### Density and mean nearest-neighbour distance of crystals that contain strontium

Values of density and mean nearest-neighbour distance for 8 crystals that contain strontium are given below. They were computed with UPET using PET-OMat-S. The mean atomic mass is not a calculated result. It follows from the chemical formula.

```
crystal             structure  mean atomic mass (u)  density (g/cm³)  mean nearest-neighbour distance (Å)
SrCaVO4                  I4mm                    35             4.35                               2.0669
Sr6ZnRu2O12              C2/m                    47             5.44                               2.1131
BaSrZrNbO6              F-43m                    51             5.80                               2.2391
Sr2Al5Ga3                  P2                    52             3.92                               2.7782
SrAuH3       cubic perovskite                    58             7.66                               2.1470
Ba2SrIrO6               Fm-3m                    65             6.64                               2.2165
SrCuSb               P6_3/mmc                    91             5.72                               2.8901
Sr2AgAuBi2              P-6m2                   150             8.08                               3.0952
```

The largest mean nearest-neighbour distance in the table is that of Sr2AgAuBi2 (3.0952 Å), the smallest that of SrCaVO4 (2.0669 Å). A higher mean atomic mass mostly goes with a larger mean nearest-neighbour distance. The tendency does not hold for SrAuH3 compared with BaSrZrNbO6. Although SrAuH3 has the higher mean atomic mass (58 u, against 51 u for BaSrZrNbO6), its mean nearest-neighbour distance of 2.1470 Å is smaller than the 2.2391 Å of BaSrZrNbO6.